### Crystals of three elements: minimum direct gap, volume per atom and density

For 13 crystals of three elements, we collect here the minimum direct gap, volume per atom and density as obtained from optB88-vdW calculations carried out in SIESTA. The mean atomic mass listed in the table follows from the formula alone and was not computed.

| crystal | structure | minimum direct gap (eV) | volume per atom (Å³) | density (g/cm³) | mean atomic mass (u) |
|---|---|---|---|---|---|
| LiH2N | P4_2/ncm | 3.391 | 7.25 | 1.3 | 6 |
| MgZnO2 | I4_1/amd | 2.992 | 9.81 | 5.1 | 30 |
| TiZnO3 | R-3 | 3.137 | 10.57 | 5.1 | 32 |
| LiGaO2 | P4_12_12 | 3.113 | 11.66 | 3.9 | 27 |
| MgZnO2 | P3m1 | 1.898 | 12.19 | 4.1 | 30 |
| MgZnO2 | P-4m2 | 2.056 | 12.25 | 4.1 | 30 |
| PbTiO3 | P4mm | 2.208 | 12.91 | 7.8 | 61 |
| BaLiF3 | cubic perovskite | 6.772 | 12.95 | 5.2 | 40 |
| Hf3GeO8 | Cm | 2.843 | 13.92 | 7.3 | 61 |
| HfPbO3 | P4mm | 2.625 | 14.48 | 9.9 | 87 |
| AlClO | Pmmn | 5.697 | 15.15 | 2.9 | 26 |
| RbScO2 | P6_3/mmc | 0.942 | 16.66 | 4.0 | 41 |
| SrCN2 | R-3m | 4.207 | 17.36 | 3.1 | 32 |

In terms of density, the table spans from LiH2N, at 1.3 g/cm³, up to HfPbO3, at 9.9 g/cm³. Crystals with a higher mean atomic mass tend to have a higher density as well. Not every pair follows this pattern. Although RbScO2 has a higher mean atomic mass than MgZnO2 (I4_1/amd), 41 u versus 30 u, its density of 4.0 g/cm³ is lower than that of MgZnO2 (I4_1/amd), which is 5.1 g/cm³. Comparing RbScO2 with MgZnO2 (I4_1/amd), the heavier atoms of RbScO2 would by themselves raise its density. Its volume per atom of 16.66 Å³, however, exceeds the 9.81 Å³ of MgZnO2 (I4_1/amd), and since density is the ratio of mass to volume, RbScO2 ends up the less dense. If we separate the 10 crystals that contain oxygen from the rest, their mean density is 5.4 g/cm³, against 3.2 g/cm³ for the others.